# The Fermi velocity and density of states near the Fermi level of crystals that contain titanium

Using FLEUR MaX-R8.1 with LDA (VWN), the Fermi velocity and density of states near the Fermi level were calculated for 14 crystals that contain titanium, and the results are gathered in the table. We used crystal structures relaxed earlier with PBE. The mean atomic mass is not a calculated result but follows directly from the chemical formula.

| crystal | structure | mean Fermi velocity (×10⁵ m/s) | mean atomic mass (u) | DOS within 0.2 eV of the Fermi level (states/eV per atom) |
|---|---|---|---|---|
| TiTaB2 | R-3m | 6.519 | 62.6 | 0.368 |
| TiTaC2 | R-3m | 6.524 | 63.2 | 0.308 |
| HfTiGe2 | R-3m | 3.843 | 92.9 | 0.293 |
| TiCu2Ag | F-43m | 3.056 | 70.7 | 0.875 |
| TiNbSi2 | Immm | 5.216 | 49.2 | 0.498 |
| TiSi | Cmmm | 4.233 | 38.0 | 0.602 |
| TiRu | CsCl type | 6.607 | 74.5 | 0.273 |
| TiNbSiC | P4/mmm | 4.742 | 45.2 | 0.451 |
| TiTaSiC | R3m | 4.323 | 67.2 | 0.593 |
| TiVC2 | R-3m | 4.028 | 30.7 | 0.422 |
| ZrTiN2 | P-3m1 | 3.567 | 41.8 | 0.442 |
| TiNbCN | R3m | 6.167 | 41.7 | 0.355 |
| TiH | P4_2/mmc | 2.409 | 24.4 | 0.617 |
| TiCu2Ag | Heusler | 3.247 | 70.7 | 0.806 |

The Fermi velocity spans from 2.409 ×10⁵ m/s for TiH up to 6.607 ×10⁵ m/s for TiRu. Looking down the table, the crystals with a higher Fermi velocity mostly show a lower density of states near the Fermi level. Still, there are departures from the trend, such as TiNbSi2 and HfTiGe2. Here TiNbSi2 has the higher Fermi velocity, at 5.216 ×10⁵ m/s against 3.843 ×10⁵ m/s, while its density of states near the Fermi level is higher, at 0.498 states/eV per atom against 0.293 states/eV per atom. The 3 crystals that contain tantalum have a mean Fermi velocity of 5.789 ×10⁵ m/s, compared with 4.283 ×10⁵ m/s for the rest.